# Table of effective electron mass and minimum direct gap for crystals that contain magnesium

This table gives effective electron mass and minimum direct gap for 16 crystals that contain magnesium. The values are not measured. They were calculated with LDA, using CP2K 2026.2. The crystal structures were relaxed beforehand with a different method, PBE. The mean atomic mass follows from the chemical formula alone, so it is not a calculated result.

```
crystal       structure  electron mass (mₑ)  mean atomic mass (u)  minimum direct gap (eV)
Mg2SiGeN4            Pc                 0.3                 25.67                    3.518
MgTiO3           I4/mcm                 0.7                 24.03                    2.142
MgZn2CdO4            Pm                 0.1                 41.43                    0.569
Mg5ZnSe6             R3                 0.2                 55.06                    1.914
Mg3CdGe4O8           Pm                 0.7                 37.74                    1.263
Mg2SnS4            Pnma                 0.2                 42.22                    1.816
MgO              P6_3mc                 0.3                 20.15                    3.099
Mg2SiSnN4           I-4                 0.3                 31.43                    2.505
MgZnSi2N4          P2_1                 0.4                 25.24                    3.945
MgZn2CdO4            Cm                 0.1                 41.43                    0.673
Mg3Zn2O5           R-3m                 0.3                 28.37                    2.061
Mg2AlGaIn2O8         Pm                 0.3                 35.92                    2.091
MgZn4O5             R3m                 0.2                 36.58                    0.798
MgZn7O8             R3m                 0.1                 38.12                    0.670
MgZn4O5           I-4m2                 0.2                 36.58                    0.887
MgZn3CdO5           R3m                 0.1                 41.28                    0.391
```

When the crystals are compared by effective electron mass, those with a larger effective electron mass mostly also have a larger minimum direct gap. Compare Mg3CdGe4O8 and Mg2SiGeN4. Mg3CdGe4O8 has the larger effective electron mass, 0.7 mₑ against 0.3 mₑ. Its minimum direct gap, however, is smaller: 1.263 eV against 3.518 eV. The minimum direct gap is largest for MgZnSi2N4, at 3.945 eV, and smallest for MgZn3CdO5, at 0.391 eV. If we take the 3 crystals that contain silicon, their average minimum direct gap is 3.323 eV. The remaining crystals average 1.413 eV.